**Values of bulk modulus and Debye temperature for crystals that contain selenium**

Here we look at 12 crystals that contain selenium. For each one the table gives bulk modulus and Debye temperature, calculated with PBEsol using VASP.

| crystal | structure | bulk modulus (GPa) | elastic Debye temperature (K) |
|---|---|---|---|
| Ca2SeO | P4/mmm | 66.4 | 433 |
| CaPbSe2 | R-3m | 52.6 | 243 |
| CaMgGaAgSe4 | I-4 | 48.3 | 161 |
| SrSe | rock salt | 45.4 | 267 |
| Mn4Se3S | P-43m | 36.8 | 205 |
| MgZn2Se3 | P-3m1 | 75.7 | 331 |
| Zn3TeSe2 | I-4m2 | 59.4 | 252 |
| HfSnSe | P4/nmm | 108.5 | 286 |
| Zn6Se5S | P3m1 | 66.3 | 281 |
| CsLiSe | P4/nmm | 20.6 | 188 |
| Sn4Te3Se | Pm-3m | 49.7 | 224 |
| Sn4Pb2Te3Se3 | P2/m | 49.8 | 217 |

The highest bulk modulus in this set belongs to HfSnSe, and the lowest bulk modulus belongs to CsLiSe. Their values are 108.5 GPa and 20.6 GPa. Compare the columns for Debye temperature and bulk modulus. Where the Debye temperature is higher, the bulk modulus is mostly higher too. The tendency does not hold everywhere. Take SrSe and Sn4Pb2Te3Se3. The Debye temperature of SrSe is 267 K and that of Sn4Pb2Te3Se3 is 217 K, so SrSe has the higher Debye temperature. Even so, the bulk modulus of SrSe is lower than that of Sn4Pb2Te3Se3, 45.4 GPa compared with 49.8 GPa. The Debye temperature alone does not fix the bulk modulus. HfSnSe and Zn6Se5S have a similar Debye temperature, 286 K and 281 K, and still a clearly different bulk modulus, 108.5 GPa and 66.3 GPa.